## A table of minimum optical phonon frequency, mean nearest-neighbour distance, maximum zone-centre phonon frequency without LO shift and density for crystals of four elements

Collected here are the minimum optical phonon frequency, mean nearest-neighbour distance, maximum zone-centre phonon frequency without LO shift and density of 6 crystals of four elements, as obtained from PET-OMAD-S+D3(BJ) calculations in UPET.

```
crystal            min. optical phonon at Γ (cm⁻¹)  mean nearest-neighbour distance (Å)  max. phonon at Γ, no LO shift (cm⁻¹)  density (g/cm³)
BaTi2PbO6 (Fm-3m)                           -125.6                                2.123                                781.40              7.4
AlInCu2O4 (P-3m1)                             39.4                                1.882                                760.20              6.0
AlGaIn4P6 (P3m1)                              34.1                                2.431                                439.33              4.5
BaCdCl2F2 (R-3m)                            -138.8                                2.460                                334.14              4.3
CsKPdF6 (F-43m)                               62.5                                2.165                                584.95              4.2
Zn2SiGeP4 (I-4)                               95.1                                2.269                                480.33              4.0
```

Among these crystals, the largest mean nearest-neighbour distance belongs to BaCdCl2F2 (2.460 Å) and the smallest mean nearest-neighbour distance to AlInCu2O4 (1.882 Å). On the whole, a higher maximum zone-centre phonon frequency without LO shift goes with a smaller mean nearest-neighbour distance in this table. Against this trend, BaTi2PbO6 has a higher maximum zone-centre phonon frequency without LO shift than AlInCu2O4 (781.40 cm⁻¹ and 760.20 cm⁻¹), but a mean nearest-neighbour distance that is larger, 2.123 Å as opposed to 1.882 Å. The phonon frequencies are tabulated with imaginary values given as negative numbers, so a negative entry signals that the structure is not stable in this form.